## Calculated maximum zone-centre phonon frequency without LO shift, formation energy and band gap across crystals of space group R-3m

The values of maximum zone-centre phonon frequency without LO shift, formation energy and band gap in the table come from PBE calculations in Quantum ESPRESSO on 11 crystals of space group R-3m.

| crystal | max. phonon at Γ, no LO shift (cm⁻¹) | formation energy (eV/atom) | band gap (eV) |
|---|---|---|---|
| Zr2BC | 602 | -0.66 | 0.00 |
| MgSiN2 | 751 | -0.89 | 4.18 |
| K2HCl | 583 | -1.09 | 3.73 |
| Nb2CO | 730 | -1.20 | 0.00 |
| Cs2HF | 590 | -1.41 | 3.20 |
| NaTlCl2 | 161 | -1.43 | 3.25 |
| BaMgSe2 | 228 | -1.55 | 1.85 |
| CsNaCl2 | 154 | -1.87 | 4.60 |
| CdPbF4 | 312 | -2.30 | 3.25 |
| NaScF4 | 466 | -3.52 | 6.16 |
| BaSrF4 | 289 | -3.89 | 6.52 |

Crystals with a higher formation energy mostly have a higher maximum zone-centre phonon frequency without LO shift as well. One exception involves NaTlCl2 and NaScF4. The formation energy of NaTlCl2 is higher (-1.43 eV/atom against -3.52 eV/atom), but its maximum zone-centre phonon frequency without LO shift is lower (161 cm⁻¹ against 466 cm⁻¹).